## Crystals that contain tellurium: density and mean nearest-neighbour distance

Listed below are 8 crystals that contain tellurium. For each, the density and mean nearest-neighbour distance were calculated with MACE-MPA-0, using MACE.

| crystal | density (g/cm³) | mean nearest-neighbour distance (Å) |
|---|---|---|
| LiBiTeO6 (Imma) | 5.046 | 2.04 |
| Sr2CuTeO6 (I4/m) | 5.850 | 2.11 |
| Sc3CuTeSeS3 (P-6) | 2.953 | 2.40 |
| Zn8Te3Se2S3 (Pm) | 4.903 | 2.46 |
| Zn2TeSe (P3m1) | 5.242 | 2.54 |
| Ni4Te3Se (P-6m2) | 8.039 | 2.62 |
| Pt3SnTe8 (P-3m1) | 8.829 | 2.75 |
| Mg2ZnCdTe4 (Pm) | 4.499 | 2.77 |

Knowing the mean nearest-neighbour distance of a crystal here gives no clear hint about its density. Pt3SnTe8 and Mg2ZnCdTe4 have nearly the same mean nearest-neighbour distance, at 2.75 Å and 2.77 Å. Their values of the density differ clearly, at 8.829 g/cm³ and 4.499 g/cm³. Among these crystals, the density is highest for Pt3SnTe8 (8.829 g/cm³). It is lowest for Sc3CuTeSeS3 (2.953 g/cm³).